We calculated the minimum direct gap and formation energy of 9 crystals that contain silicon with PBEsol in GPAW 26.7.0. The table collects the results.

```
crystal        structure  minimum direct gap (eV)  formation energy (eV/atom)
TiSi2O6             C222                    4.268                       −2.83
HfSiGeO6              P2                    4.594                       −2.49
SrAlSiH             P3m1                    1.284                       −0.47
ZnCdCu4Si2Se8         Pm                    0.411                       −0.37
SiPbP2              P3m1                    0.870                        0.05
Si3GeO8              R3m                    4.522                       −2.42
Si3GeSnC3             C2                    0.362                        0.27
SiO2               Fd-3m                    5.439                       −2.75
Si2N2O              Imm2                    4.791                       −1.64
```

Crystals with a larger minimum direct gap tend to have a lower formation energy. Si2N2O runs against this tendency: its minimum direct gap is larger than that of TiSi2O6 (4.791 eV vs. 4.268 eV), but its formation energy is higher (−1.64 eV/atom vs. −2.83 eV/atom).